The table below lists the calculated formation energy and mean nearest-neighbour distance of 7 crystals that contain vanadium, obtained with optB88-vdW in VASP. Only the mean atomic mass was obtained without calculation, simply from the formula.

```
crystal           formation energy (eV/atom)  mean atomic mass (u)  mean nearest-neighbour distance (Å)
VW2Si3Ge3 (I4mm)                      -0.044                  80.1                                2.618
V7Mn (I4/mmm)                         -0.092                  51.4                                2.539
V7Co (I4/mmm)                         -0.102                  51.9                                2.534
ZrV2C (Cmcm)                          -0.358                  51.3                                2.285
NbV2C (Cmcm)                          -0.383                  51.7                                2.256
V2W2CN3 (Pmm2)                        -0.645                  65.4                                2.128
VMoN2 (P312)                          -0.930                  43.7                                2.105
```

Of all entries, VW2Si3Ge3 shows the highest formation energy (-0.044 eV/atom), while VMoN2 shows the lowest (-0.930 eV/atom). Sorting the crystals by mean nearest-neighbour distance gives exactly the same order as sorting them by formation energy, without exception.